The elastic constant C33 and bulk modulus of 8 crystals of four elements were computed in SIESTA at the PW91 level and are listed here.

```
crystal     structure  C33 (GPa)  bulk modulus (GPa)
Mg3TeSeS         P3m1      72.12               42.35
Cd3TeSeS         P3m1      74.07               46.40
BaCaTi2O6        P4mm      75.82               99.20
Li2TiWO6           R3     124.00               87.05
Mg2ZnCdO4        P4mm     184.32              136.97
Ti2Pt2SiGe      P-4m2     223.09              168.33
Ba2SnPbO6      P4/mmm     228.45              112.41
ScV2BrN2        P-6m2     374.13              147.08
```

The elastic constant C33 ranges from 72.12 GPa for Mg3TeSeS to 374.13 GPa for ScV2BrN2. The elastic constant C33 and the bulk modulus mostly rise together across the table. The tendency fails for Li2TiWO6 and BaCaTi2O6. Although Li2TiWO6 has the higher elastic constant C33, 124.00 GPa against 75.82 GPa, its bulk modulus of 87.05 GPa is lower than the 99.20 GPa of BaCaTi2O6.